Films that contain oxygen and their band gap, ionisation energy and electron affinity

Below are 6 films that contain oxygen with their band gap, ionisation energy and electron affinity. The values come from calculations with PBEsol, run in SIESTA. The structures come from an earlier relaxation with r2SCAN.

\begin{tabular}{lrrrrr}
\hline
crystal & crystal structure & film & band gap (eV) & ionisation energy (eV) & electron affinity (eV) \\
\hline
KMgNiIO6(11-20) & P312 & 10.4 Å & 0.3 & 5.39 & 5.05 \\
Ba2FeBiO6(110) & Fm-3m & 5.8 Å & 0.7 & 4.75 & 4.02 \\
MgZnO2(001) & I4\_1/amd & 4.3 Å & 1.5 & 4.45 & 2.93 \\
LaSO(110) & Cmce & 10.7 Å & 1.9 & 3.46 & 1.61 \\
GeO2(100) & rutile & 11.1 Å & 1.9 & 8.15 & 6.22 \\
Sc2O3(0001) & R-3c & 4.8 Å & 2.8 & 3.78 & 0.98 \\
\hline
\end{tabular}

The electron affinity and the ionisation energy tend to rise together. A larger electron affinity mostly goes with a higher ionisation energy. Compare LaSO(110) and Sc2O3(0001). LaSO(110) has a larger electron affinity, 1.61 eV against 0.98 eV. Yet its ionisation energy is lower, 3.46 eV against 3.78 eV. The electron affinity ranges from 0.98 eV for Sc2O3(0001) to 6.22 eV for GeO2(100).